Calculated minimum optical phonon frequency, longitudinal speed of sound and formation energy are tabulated for 13 crystals that contain magnesium. Calculations were done with MACE-MPA-0 in MACE 0.3.16.

| crystal | min. optical phonon at Γ (cm⁻¹) | longitudinal speed of sound (km/s) | formation energy (eV/atom) |
|---|---|---|---|
| Mg2SiGeO6 (Cc) | 129.94 | 7.19 | -2.629 |
| Mg2SiGeO6 (C2/m) | 146.86 | 7.94 | -2.413 |
| Mg2Zn5CdO8 (Cm) | 53.90 | 5.71 | -1.806 |
| MgGeSn2O6 (R3) | 60.76 | 5.67 | -1.803 |
| MgZn4CdO6 (P3m1) | 39.13 | 5.54 | -1.679 |
| KMgHBr2 (Pmmm) | 66.66 | 4.03 | -1.264 |
| CaMgTi2P4 (P4/mmm) | -131.49 | 6.68 | -0.729 |
| MgCuSeS (P3m1) | 57.64 | 4.30 | -0.700 |
| MgZn3Te2Se2 (Pm) | 46.41 | 3.87 | -0.687 |
| MgSnP (P4/nmm) | 38.61 | 4.59 | -0.257 |
| Mg3Si2GeP6 (P31m) | 81.76 | 5.52 | -0.256 |
| MgGa6Pd (P4/mmm) | 38.46 | 3.31 | -0.209 |
| MgGa6Fe6 (P6/mmm) | 74.36 | 5.22 | -0.192 |

Of all entries, Mg2SiGeO6 (C2/m) has the highest longitudinal speed of sound (7.94 km/s) and MgGa6Pd the lowest (3.31 km/s). A tendency is seen: as the formation energy rises, the longitudinal speed of sound mostly falls. The trend is not followed by Mg3Si2GeP6 and KMgHBr2. The formation energy of Mg3Si2GeP6 is higher (-0.256 eV/atom, against -1.264 eV/atom for KMgHBr2), while the longitudinal speed of sound of Mg3Si2GeP6, at 5.52 km/s, is higher than the 4.03 km/s of KMgHBr2. A mean longitudinal speed of sound of 6.88 km/s is found for the 3 crystals that contain silicon, against 4.89 km/s for the rest. Negative frequencies in the table denote imaginary modes. They indicate that the structure is not stable in this form.